Using Quantum ESPRESSO with LDA, I obtained distance to the site's neighbours, density of states near the Fermi level and change in volume per atom for 8 point defects in crystals that contain titanium. These are listed in the table.

```
crystal	crystal structure	defect	mean distance to neighbours (Å)	DOS within 0.4 eV of the Fermi level (states/eV per atom)	change in volume (%)
Hf2TiC3	Immm	16.7% N	2.24	0.179	-1.0
TiAlWC	P-3m1	12.5% Zn	2.88	0.375	-0.2
Ti4ZnPbN2	P-6m2	25% O	2.07	0.591	0.0
Ti2SeS	Pmm2	Br-doped, +1.2% biaxial strain in the (010) plane, cell of 32 atoms	2.55	0.365	0.7
TiB2	P6/mmm	12.5% Nb	2.37	0.169	1.2
HfTi3Si8	C222	Mg-doped, cell of 24 atoms	2.79	0.349	1.7
LiTiS2	P-3m1	25% As	2.58	0.449	3.7
ZrHfTiN3	P3m1	16.7% F	2.50	0.443	10.4
```

The largest distance to the site's neighbours in the table belongs to TiAlWC with 12.5% Zn (2.88 Å), the smallest to Ti4ZnPbN2 with 25% O (2.07 Å). Comparing the distance to the site's neighbours with the change in volume per atom, I find no consistent pattern.